**Density of states near the Fermi level and work function of films with (010) faces that contain indium**

This table presents the density of states near the Fermi level and work function of 9 films with (010) faces that contain indium. The values were computed with r2SCAN using VASP. The atomic positions and cell shapes had been optimized beforehand with PBEsol.

| crystal | crystal structure | film | DOS within 0.2 eV of the Fermi level (states/eV per atom) | work function (eV) |
|---|---|---|---|---|
| Ca2In(010) | Pnma | 5.3 Å | 0.61 | 2.804 |
| MgInCd(010) | – | 9 Å, Cd at the surface | 0.56 | 3.797 |
| MgIn2(010) | – | 9 Å, In at the surface | 0.48 | 4.032 |
| InAu3BiSb(010) | P2_1/m | 8.2 Å | 0.31 | 4.069 |
| In2AuSn2(010) | Fmm2 | 9.7 Å | 0.41 | 4.166 |
| InAg2Sn(010) | – | 10 Å, In at the surface | 0.36 | 4.214 |
| In2Te(010) | C2/m | 10.9 Å | 0.32 | 4.225 |
| InAgBi(010) | Imm2 | 4.2 Å | 0.73 | 4.442 |
| InPt4Sb(010) | C2/m | 4.0 Å | 0.49 | 4.822 |

Knowing the density of states near the Fermi level of a crystal in the table gives little indication of its work function. The density of states near the Fermi level is highest for InAgBi(010), with 0.73 states/eV per atom, and lowest for InAu3BiSb(010), with 0.31 states/eV per atom.